Computed heat capacity at 300 K, maximum zone-centre phonon frequency without LO shift and elastic constant C11 in crystals that contain tin

The values in this table were calculated, not taken from elsewhere: heat capacity at 300 K, maximum zone-centre phonon frequency without LO shift and elastic constant C11 for 6 crystals that contain tin, from r2SCAN runs in VASP. The mean atomic mass was not a result of the calculations but followed from the formula.

```
crystal     structure  isobaric heat capacity at 300 K (J/(K·mol of atoms))  max. phonon at Γ, no LO shift (cm⁻¹)  C11 (GPa)  mean atomic mass (u)
BeSnP2          I-42d                                                 20.45                                 565.8     132.93                  47.4
SnO2             Pa-3                                                 18.55                                 656.4     384.46                  50.2
BeSnAs2         I-42d                                                 21.88                                 517.0     112.93                  69.4
V2Sn           I4/mmm                                                 23.66                                 264.9     238.76                  73.5
BeSnSb2         I-42d                                                 22.49                                 483.7      85.63                  92.8
InNiSn   half-Heusler                                                 24.87                                 179.1     161.94                  97.4
```

In terms of elastic constant C11, SnO2 was at the top with 384.46 GPa and BeSnSb2 at the bottom with 85.63 GPa. In this table the mean atomic mass and the elastic constant C11 showed no clear relation. For the 3 crystals that contain beryllium, the elastic constant C11 averaged 110.50 GPa, compared with 261.72 GPa for the remaining ones.